Comparing crystals that contain phosphorus by density and mean nearest-neighbour distance

For 12 crystals that contain phosphorus, the table gives the density and mean nearest-neighbour distance as calculated with GFN1-xTB. The calculations were run in tblite. No calculation is involved in the mean atomic mass, which is obtained from the formula.

```
crystal            mean atomic mass (u)  density (g/cm³)  mean nearest-neighbour distance (Å)
GaInP2 (Pca2_1)                   61.62            4.261                                2.445
In5SbAsP3 (R3m)                   86.37            5.093                                2.610
B5P2N3 (R3m)                      15.80            3.186                                1.662
In7AsP6 (Imm2)                    76.04            4.710                                2.586
AlGa3As3P (Cm)                    61.49            4.432                                2.431
AlGa7As6P2 (Cm)                   64.16            4.567                                2.448
Al3Ga2AsP4 (R3m)                  41.92            3.175                                2.408
Al12Sb2AsP9 (Cm)                  38.37            2.903                                2.395
AlInAsP (Pmn2_1)                  61.92            4.368                                2.428
AlIn3P4 (P3m1)                    61.92            4.085                                2.512
Al4In3As4P3 (R3m)                 60.36            4.264                                2.464
In3As2P (P3m1)                    87.55            5.284                                2.602
```

The largest mean nearest-neighbour distance in the table belongs to In5SbAsP3 (2.610 Å), and the smallest to B5P2N3 (1.662 Å). Across most of the table, the crystals with a higher mean atomic mass are also the ones with a larger mean nearest-neighbour distance. One exception is AlInAsP compared with Al4In3As4P3: its mean atomic mass is higher, 61.92 u against 60.36 u, but its mean nearest-neighbour distance of 2.428 Å is smaller than the 2.464 Å of Al4In3As4P3. These results do not tell whether every crystal listed can actually be made. Some are known only from calculations.